Computed elastic constant C12, volume per atom and elastic constant C11 of crystals of space group I4/mmm that contain oxygen

The table below lists the elastic constant C12, volume per atom and elastic constant C11 of 10 crystals of space group I4/mmm that contain oxygen, all calculated with SevenNet-l3i5 in SevenNet 0.13.0.

\begin{tabular}{lrrr}
\hline
crystal & C12 (GPa) & volume per atom (Å³) & C11 (GPa) \\
\hline
TiSn2N2O & 13 & 13.7 & 156.13 \\
Ba2Sr2P2O & 25 & 28.8 & 98.00 \\
Sr4Sb2O & 26 & 31.1 & 65.35 \\
La2ScO2 & 35 & 27.8 & 73.23 \\
La2AsO2 & 59 & 21.1 & 105.22 \\
Sr2AgO4 & 64 & 15.2 & 166.00 \\
Mg3Cu2O5 & 90 & 9.6 & 274.27 \\
Mg3In2O5F2 & 130 & 13.5 & 178.40 \\
Y2AuO4 & 159 & 14.0 & 330.05 \\
Ce2AuO4 & 191 & 14.7 & 327.30 \\
\hline
\end{tabular}

On the whole, the elastic constant C12 was higher where the elastic constant C11 was higher, although the tendency was not strict. The tendency did not hold for TiSn2N2O and La2ScO2. Although the elastic constant C11 of TiSn2N2O was higher (156.13 GPa, compared with 73.23 GPa), its elastic constant C12 came out lower (13 GPa, compared with 35 GPa).

Of the crystals in the table, Y2AuO4 had the highest elastic constant C11, at 330.05 GPa, and Sr4Sb2O the lowest elastic constant C11, at 65.35 GPa. A mean elastic constant C11 of 109.78 GPa was found for the 3 crystals that contain strontium, and one of 206.37 GPa for all others.